Isotopically pure lattice thermal conductivity at 300 K, maximum zone-centre phonon frequency without LO shift and lattice parameter a of crystals with the antifluorite structure

Below are isotopically pure lattice thermal conductivity at 300 K, maximum zone-centre phonon frequency without LO shift and lattice parameter a of 6 crystals with the antifluorite structure. All values were calculated with PET-MAD-S 1.6 in UPET.

| crystal | lattice thermal conductivity at 300 K, single isotopes (W/(m K)) | max. phonon at Γ, no LO shift (cm⁻¹) | a (Å) |
|---|---|---|---|
| Rb2Te | 2 | 83.9 | 8.52 |
| Rb2Se | 2 | 99.9 | 8.04 |
| Li2Te | 10 | 290.9 | 6.50 |
| Li2Se | 12 | 336.9 | 5.98 |
| Li2S | 15 | 373.1 | 5.69 |
| Li2O | 28 | 562.6 | 4.57 |

- Of all entries, Li2O has the highest maximum zone-centre phonon frequency without LO shift, 562.6 cm⁻¹, and Rb2Te the lowest maximum zone-centre phonon frequency without LO shift, 83.9 cm⁻¹.
- Maximum zone-centre phonon frequency without LO shift and lattice parameter a give exactly opposite rankings, without exception.
- Maximum zone-centre phonon frequency without LO shift decreases steadily down the group (Li2O 562.6 cm⁻¹, Li2S 373.1 cm⁻¹, Li2Se 336.9 cm⁻¹, Li2Te 290.9 cm⁻¹).